Crystals that contain calcium: c-axis Drude plasma energy and maximum zone-centre phonon frequency without LO shift from calculation

Listed here are 9 crystals that contain calcium together with their c-axis Drude plasma energy and maximum zone-centre phonon frequency without LO shift, which were obtained from PBEsol calculations in the unnamed plane-wave code.

\begin{tabular}{lrrr}
\hline
crystal & structure & c-axis Drude plasma energy (eV) & max. phonon at Γ, no LO shift (cm⁻¹) \\
\hline
CaPd2P2 & I4/mmm & 6.1 & 450 \\
CaPd5 & P6/mmm & 5.8 & 282 \\
CaCu2Sb2 & P-3m1 & 4.3 & 208 \\
CaAl2Ga2 & P-3m1 & 4.0 & 264 \\
CaGe2Sn2 & P-3m1 & 3.0 & 163 \\
CaSn2Sb2 & P-3m1 & 2.0 & 121 \\
CaGaC & P4/nmm & 1.8 & 638 \\
CaGaO & P4/nmm & 1.2 & 384 \\
Ca2N & R-3m & 1.0 & 408 \\
\hline
\end{tabular}

Among these crystals, CaPd2P2 has the highest c-axis Drude plasma energy, 6.1 eV, and Ca2N the lowest c-axis Drude plasma energy, 1.0 eV. Comparing the c-axis Drude plasma energy with the maximum zone-centre phonon frequency without LO shift across the table reveals no systematic trend.